**Density of states near the Fermi level and substitution energy of tungsten-doped crystals**

Listed below are the density of states near the Fermi level and substitution energy of 7 tungsten-doped crystals, as calculated with r2SCAN in the unnamed plane-wave code.

| crystal | crystal structure | defect | DOS within 0.4 eV of the Fermi level (states/eV per atom) | substitution energy (eV) |
|---|---|---|---|---|
| V3Pt | Pm-3n | W-doped, cell of 32 atoms | 1.15 | 0.73 |
| Ta3Au | Pm-3n | W-doped, cell of 32 atoms | 1.05 | 0.53 |
| VIr3 | Cu3Au type | W-doped, cell of 32 atoms | 0.59 | 0.80 |
| ZrTiH2 | Pmmm | W-doped, cell of 32 atoms | 0.54 | 1.56 |
| TaNbC2 | P-6m2 | W-doped, cell of 32 atoms | 0.38 | 1.36 |
| Nb4N3 | I4/mmm | W-doped, cell of 35 atoms | 0.37 | 1.98 |
| HfTiN2 | P-6m2 | W-doped, cell of 36 atoms | 0.30 | 3.18 |

The substitution energy and the density of states near the Fermi level tend to move in opposite directions: where the substitution energy is higher, the density of states near the Fermi level is usually lower. W-doped V3Pt and W-doped Ta3Au go against this tendency. With a substitution energy of 0.73 eV, W-doped V3Pt is above W-doped Ta3Au (0.53 eV), while the density of states near the Fermi level of W-doped V3Pt, 1.15 states/eV per atom, is higher than that of W-doped Ta3Au, 1.05 states/eV per atom. The substitution energy is highest for W-doped HfTiN2 (3.18 eV) and lowest for W-doped Ta3Au (0.53 eV).